What follows is a table of 6 films that contain oxygen. For each, the minimum direct gap and ionisation energy come from calculations with PBE+D2, carried out in Quantum ESPRESSO. These calculations start from structures that had already been relaxed, using PBEsol rather than the method applied here.

```
crystal         crystal structure                    film  minimum direct gap (eV)  ionisation energy (eV)
Zr3Se2O4(100)                   –  8 Å, Se at the surface                      1.0                     5.7
NaNO2(100)                   Imm2                   5.3 Å                      2.4                     5.2
NaLiAl2O4(010)               C2/m                   7.1 Å                      3.1                     5.3
ZrO2(100)                       –   8 Å, O at the surface                      3.6                     7.3
MgO(001)                rock salt                  12.6 Å                      3.7                     5.2
LiNbO3(0001)                  R-3                   4.7 Å                      4.1                     6.6
```

Of all the crystals in the table, LiNbO3(0001) has the largest minimum direct gap, at 4.1 eV, and Zr3Se2O4(100) has the smallest, at 1.0 eV. Among these crystals, no consistent link between the ionisation energy and the minimum direct gap stands out.